**Mean nearest-neighbour distance and extinction coefficient at 193 nm of crystals that contain silicon**

The following table contains calculated values of mean nearest-neighbour distance and extinction coefficient at 193 nm for 12 crystals that contain silicon. The calculations were carried out in VASP 6.6.1 with HSE06. No calculation is needed for the mean atomic mass, since it follows from the formula of each crystal.

| crystal | mean nearest-neighbour distance (Å) | mean atomic mass (u) | extinction coefficient at 193 nm |
|---|---|---|---|
| SiC2N4 (Pn-3m) | 1.27 | 15.4 | 1.3 |
| SiN2 (Pa-3) | 1.60 | 18.7 | 0.0 |
| SiO2 (P3_221) | 1.61 | 20.0 | 0.0 |
| Zn4SiGeO8 (I-4) | 1.77 | 35.0 | 0.2 |
| MgSiO3 (R-3) | 1.81 | 20.1 | 0.0 |
| SiC (P3m1) | 1.88 | 20.0 | 0.5 |
| SiPb6O8 (F-43m) | 2.00 | 93.3 | 1.3 |
| MgCuAgSiSe4 (I-4) | 2.39 | 67.5 | 1.4 |
| MgSiAs2 (I-42d) | 2.42 | 50.6 | 2.5 |
| Mg2SiSnAs4 (I-4) | 2.45 | 61.9 | 2.4 |
| CdCu2SiTe4 (I-42m) | 2.59 | 97.2 | 2.0 |
| CdCu2SiTe4 (I-4) | 2.59 | 97.2 | 2.1 |

When the crystals are compared in pairs, the one with the higher extinction coefficient at 193 nm usually also has the larger mean nearest-neighbour distance. The trend does not hold everywhere. Compared with MgSiO3, SiC2N4 has a higher extinction coefficient at 193 nm (1.3 against 0.0), but its mean nearest-neighbour distance is smaller (1.27 Å against 1.81 Å). Whether all of these crystals can be made is not shown by calculations of this kind, and some of them exist only on paper.